### Calculated mean nearest-neighbour distance and band gap of crystals of space group P-3m1 that contain oxygen

Listed here are 11 crystals of space group P-3m1 that contain oxygen with their mean nearest-neighbour distance and band gap. All values were calculated with PBE+D3(BJ) in the unnamed plane-wave code.

| crystal | mean nearest-neighbour distance (Å) | band gap (eV) |
|---|---|---|
| MgH2O2 | 1.195 | 4.505 |
| ZnH2O2 | 1.203 | 2.482 |
| CdH2O2 | 1.244 | 1.695 |
| NiO2 | 1.878 | 0.844 |
| In2CdSiO4 | 2.017 | 0.000 |
| WMoO4 | 2.039 | 0.408 |
| In2CdGeO4 | 2.059 | 0.000 |
| HfIn2CdO4 | 2.093 | 0.000 |
| In2CdSnO4 | 2.104 | 0.000 |
| Ti3Te2O4 | 2.262 | 0.000 |
| Bi3Te2O | 2.857 | 0.000 |

For mean nearest-neighbour distance, the extremes are Bi3Te2O with 2.857 Å and MgH2O2 with 1.195 Å. Crystals with a larger mean nearest-neighbour distance mostly have a smaller band gap. Compared with In2CdSiO4, WMoO4 has the larger mean nearest-neighbour distance (2.039 Å against 2.017 Å), but its band gap, 0.408 eV, is larger than the 0.000 eV of In2CdSiO4.